We consider 13 crystals that contain oxygen. Their mean nearest-neighbour distance, band gap and effective electron mass were calculated with SIESTA at the PBEsol+D3(BJ) level and are listed below. With PBEsol+D3(BJ), calculated band gaps usually come out smaller than the measured values.

| crystal | mean nearest-neighbour distance (Å) | band gap (eV) | electron mass (mₑ) |
|---|---|---|---|
| Li8S3O (Pm-3m) | 2.2177 | 2.996 | 0.506 |
| LiInO2 (I4_1/amd) | 2.1782 | 1.980 | 0.291 |
| NaLi3O2 (Pn-3m) | 2.1069 | 3.983 | 0.518 |
| ZnSnO2 (P2_1/m) | 2.0420 | 0.919 | 0.388 |
| BiSbO4 (C2/c) | 2.0361 | 2.502 | 0.713 |
| AlInO3 (R3c) | 1.9326 | 2.252 | 0.288 |
| Ga3InO6 (Cm) | 1.8948 | 1.691 | 0.204 |
| LuAlGa2O6 (Cm) | 1.8650 | 2.735 | 0.306 |
| Li4SO (P-43m) | 1.8470 | 2.708 | 0.414 |
| MgAl2SiO6 (P-3m1) | 1.8034 | 1.507 | 0.465 |
| SrCa2P2O8 (R-3m) | 1.7406 | 5.403 | 1.115 |
| NaCdCO3F (P-6m2) | 1.7267 | 2.261 | 0.421 |
| ZnCO3 (R-3c) | 1.4582 | 3.753 | 0.675 |

The largest band gap is found for SrCa2P2O8 and the smallest for ZnSnO2. On the whole, the crystals with the larger band gap are also those with the larger effective electron mass.

Compare LuAlGa2O6 with MgAl2SiO6. The band gap is larger for LuAlGa2O6 (2.735 eV, against 1.507 eV), while the effective electron mass of LuAlGa2O6 is smaller (0.306 mₑ, against 0.465 mₑ). Comparing Li8S3O with BiSbO4 yields one more exception: the band gap is larger for Li8S3O (2.996 eV) than for BiSbO4 (2.502 eV), but the effective electron mass of Li8S3O (0.506 mₑ) is smaller than that of BiSbO4 (0.713 mₑ).